### Band gap, mean nearest-neighbour distance and density of crystals that contain scandium

Each of the 18 crystals that contain scandium in this table has its band gap, mean nearest-neighbour distance and density from an optB88-vdW calculation run in CP2K 2026.2.

| crystal | structure | band gap (eV) | mean nearest-neighbour distance (Å) | density (g/cm³) |
|---|---|---|---|---|
| Sc3SnB | Pm-3m | 0.0 | 2.52 | 4.4 |
| ScInPI | P4mm | 0.0 | 2.88 | 4.3 |
| ScAs | rock salt | 0.0 | 2.75 | 4.8 |
| ScPt | CsCl type | 0.0 | 2.85 | 11.2 |
| Sc3AlN4 | R-3m | 0.3 | 2.19 | 4.2 |
| Sc4Te5Se | R-3m | 0.3 | 2.87 | 5.1 |
| Sc6InN7 | R-3m | 0.3 | 2.26 | 4.9 |
| YScAlN3 | P3m1 | 0.4 | 2.23 | 4.9 |
| ScN | P6_3/mmc | 0.5 | 2.15 | 3.6 |
| Sc2Ge2Te5 | Cm | 0.8 | 2.85 | 5.4 |
| ScPS4 | I-4 | 1.5 | 2.15 | 2.4 |
| ScGaN2 | R-3m | 1.6 | 2.19 | 5.6 |
| Sc2AlInN4 | P3m1 | 1.9 | 2.04 | 4.3 |
| ScTaCl8 | P2 | 2.0 | 2.34 | 3.3 |
| ScTaO4 | P-4m2 | 2.6 | 2.01 | 7.6 |
| ScGaO3 | R3c | 3.5 | 1.98 | 4.9 |
| Sc3GaO6 | R3 | 4.2 | 2.02 | 4.4 |
| K2NaScF6 | Fm-3m | 7.1 | 2.23 | 2.9 |

Where the band gap is larger, the mean nearest-neighbour distance is usually smaller. ScTaCl8 and ScN do not fit the pattern. The band gap of ScTaCl8, 2.0 eV, is larger than that of ScN, 0.5 eV, but its mean nearest-neighbour distance is larger: 2.34 Å versus 2.15 Å.